## Elastic constant C33 and bulk modulus for a set of crystals of two elements

The values below are calculated, not measured. They give the elastic constant C33 and bulk modulus of 13 crystals of two elements, from WC runs in SIESTA.

```
crystal  structure  C33 (GPa)  bulk modulus (GPa)
LuMg2     P6_3/mmc         88                39.0
InBi        P4/nmm         41                39.8
MgTe     NiAs type         98                49.7
SrS2        I4/mcm         96                55.8
MgZr     CsCl type         90                77.1
Al2S3         R-3c        182               101.4
Zn3Au        P-6m2        228               125.0
CuO       P4_2/mmc        381               170.5
NiO       P4_2/mmc        458               207.4
MoSi2       P6_222        431               212.7
SiC         P6_3mc        545               218.6
WSi2        I4/mmm        546               224.7
VN         WC type        944               359.8
```

The table shows a trend. When the bulk modulus is higher, the elastic constant C33 is mostly higher too. MgTe and MgZr are a counterexample. With 77.1 GPa against 49.7 GPa, MgZr has the higher bulk modulus. But its elastic constant C33 is lower: 90 GPa, against 98 GPa for MgTe.

Of the crystals here, 3 contain magnesium. For them the mean elastic constant C33 is 92 GPa, against 385 GPa for the others. Of all crystals here, VN has the highest elastic constant C33. Its value is 944 GPa. The lowest elastic constant C33 belongs to InBi, with 41 GPa.